### Net spin moment per atom and lattice parameter a of crystals of space group P6/mmm that contain cobalt

Quantum ESPRESSO was used to calculate the net spin moment per atom and lattice parameter a of 6 crystals of space group P6/mmm that contain cobalt with PBE, and the results were entered in the table.

```
crystal	net moment per atom (μB)	a (Å)
CaMnCo10	1.74	4.80
CaZrCo10	1.23	4.84
LaCo5	1.18	5.04
ZnCo	0.65	4.88
FeCoSn2	0.46	5.29
HfCo3P2	0.16	4.98
```

Crystals with a larger net spin moment per atom tended to have a smaller lattice parameter a. Compared with ZnCo, LaCo5 had a larger net spin moment per atom, 1.18 μB against 0.65 μB, but a larger lattice parameter a, 5.04 Å against 4.88 Å, contrary to the tendency. FeCoSn2 showed the largest lattice parameter a in the table (5.29 Å), while the smallest lattice parameter a, 4.80 Å, was found for CaMnCo10.